# Worked example: distance to the site's neighbours, change in volume per atom and substitution energy of tin-doped crystals

For this exercise, 12 tin-doped crystals were calculated with SevenNet-l3i5+D3(BJ) in SevenNet 0.13.0, and the table gives their distance to the site's neighbours, change in volume per atom and substitution energy.

```
crystal      crystal structure                      defect  mean distance to neighbours (Å)  change in volume (%)  substitution energy (eV)
Al2B3N5                     Cm  Sn-doped, cell of 30 atoms                             2.01                 2.383                     4.973
Zr3HfO8                   Amm2  Sn-doped, cell of 24 atoms                             2.02                 0.301                     5.337
Sc2Ga2InN5                 R3m  Sn-doped, cell of 40 atoms                             2.21                 1.591                     0.985
LuSc2N3                   Immm  Sn-doped, cell of 30 atoms                             2.26                -0.306                     4.234
CaP                      P-62m  Sn-doped, cell of 36 atoms                             2.45                 2.239                     1.586
Ga3InS4                   P3m1  Sn-doped, cell of 32 atoms                             2.53                 1.229                     0.439
Ga2TeS2                 I4_1md  Sn-doped, cell of 30 atoms                             2.60                 1.335                     0.854
Ga3InAs4                   R3m  Sn-doped, cell of 48 atoms                             2.63                 1.078                     0.929
Al2Ga2InSb5                R3m  Sn-doped, cell of 40 atoms                             2.66                -0.096                     0.173
SbSI                      Pnma  Sn-doped, cell of 24 atoms                             2.72                -0.482                    -0.174
Ga4Te2SeS                 P3m1  Sn-doped, cell of 32 atoms                             2.76                 0.845                     0.485
LiInI2Br2                 P2/m  Sn-doped, cell of 24 atoms                             2.85                -0.164                     0.482
```

The highest substitution energy in the table is that of Sn-doped Zr3HfO8, at 5.337 eV. At the other end stands Sn-doped SbSI, with -0.174 eV. Crystals with a larger distance to the site's neighbours mostly have a lower substitution energy. Not every pair follows this. Although Sn-doped Ga3InAs4 has a larger distance to the site's neighbours than Sn-doped Ga3InS4 (2.63 Å against 2.53 Å), its substitution energy is higher (0.929 eV against 0.439 eV). We see the same departure from the trend for Sn-doped Ga4Te2SeS and Sn-doped Al2Ga2InSb5. Although Sn-doped Ga4Te2SeS has a larger distance to the site's neighbours than Sn-doped Al2Ga2InSb5 (2.76 Å versus 2.66 Å), its substitution energy (0.485 eV) is higher than that of Sn-doped Al2Ga2InSb5 (0.173 eV). If we separate the 3 crystals that contain nitrogen from the rest, the mean substitution energy is 3.397 eV for the first group and 1.123 eV for the second. We consider neutral defects only, with energies given for atoms exchanged with the pure elements.